In this example we consider 7 crystals that contain zinc. For each of them the density and elastic constant C44 were calculated at the PBE+D3 level using CP2K, and the results are collected in the following table.

| crystal | structure | density (g/cm³) | C44 (GPa) |
|---|---|---|---|
| ZnSnN2 | P-4m2 | 6.31 | 92.98 |
| ZnSiN2 | R3m | 4.74 | 72.54 |
| ZnGeN2 | R3m | 5.78 | 66.18 |
| Mg3ZnSe4 | Pm-3m | 4.60 | 45.72 |
| ZnO | wurtzite | 5.49 | 32.86 |
| Cs2CaZnBr6 | Fm-3m | 4.15 | 15.43 |
| ZnSnBr6 | R3 | 4.60 | 6.10 |

The density ranges from 4.15 g/cm³ for Cs2CaZnBr6 to 6.31 g/cm³ for ZnSnN2. There is a general tendency for the elastic constant C44 to be higher where the density is higher. The tendency does not hold for every pair. Compare ZnGeN2 and ZnSiN2: ZnGeN2 has the higher density (5.78 g/cm³ against 4.74 g/cm³), while its elastic constant C44 is lower (66.18 GPa against 72.54 GPa). The 3 crystals that contain nitrogen have a mean density of 5.61 g/cm³, while the others have a mean of 4.71 g/cm³.